The table below lists the formation energy and volume per atom of 9 crystals of space group P-3m1 that contain tin, as calculated with r2SCAN in the unnamed plane-wave code. The column of mean atomic masses was derived from the formulas, not from the calculations.

| crystal | formation energy (eV/atom) | volume per atom (Å³) | mean atomic mass (u) |
|---|---|---|---|
| Ti3SnPb2O9 | -2.4635 | 12.127 | 54.7 |
| Hf3SnPb2O9 | -2.6594 | 14.120 | 80.8 |
| Zr3SnPb2O9 | -2.5989 | 14.492 | 63.4 |
| CoNi3Cu2Sn6 | -0.0815 | 17.417 | 89.5 |
| Li13Sn5 | -0.4414 | 18.001 | 38.0 |
| Ni2SnBi | -0.0881 | 18.025 | 111.3 |
| CoAu5Sn6 | -0.0918 | 21.660 | 146.3 |
| CuAg5Sn6 | 0.0846 | 22.331 | 109.6 |
| CaGe2Sn2 | -0.1918 | 26.302 | 84.6 |

The volume per atom ranges from 12.127 Å³ for Ti3SnPb2O9 to 26.302 Å³ for CaGe2Sn2. A tendency can be seen in the table: where the formation energy is higher, the volume per atom is usually larger too. An exception to this is found in CoNi3Cu2Sn6 and CaGe2Sn2. The formation energy of CoNi3Cu2Sn6 is higher (-0.0815 eV/atom against -0.1918 eV/atom), yet its volume per atom is smaller, at 17.417 Å³ compared with 26.302 Å³. Averaged over the 3 crystals that contain lead, the volume per atom comes to 13.580 Å³, against 20.623 Å³ for the crystals that do not. Along Ti3SnPb2O9 12.127 Å³, Zr3SnPb2O9 14.492 Å³, Hf3SnPb2O9 14.120 Å³, where one element moves down its group while the rest is kept fixed, the volume per atom rises at some steps and falls at others.